Calculated band gap and formation energy of crystals of space group C2/m that contain oxygen

The table lists the band gap and formation energy of 7 crystals of space group C2/m that contain oxygen, as calculated at the r2SCAN level with GPAW. The mean atomic mass was determined from the formula of each crystal, not from the calculations.

```
crystal    mean atomic mass (u)  band gap (eV)  formation energy (eV/atom)
Nb2O5                      38.0          2.705                     -2.9303
Ca2AgO3                    39.3          0.000                     -2.1675
NbMoO4                     42.1          0.000                     -2.3425
Ca2AuO3                    54.2          0.000                     -2.1051
ZrHfO4                     55.6          4.699                     -3.7419
LaCO                       55.6          3.388                     -2.1592
Sr2HfSnO6                  56.8          4.952                     -3.0754
```

The band gap and the mean atomic mass are found to rise together in most cases. Nb2O5 goes against this: its band gap is larger than that of NbMoO4 (2.705 eV against 0.000 eV), yet its mean atomic mass is lower (38.0 u against 42.1 u).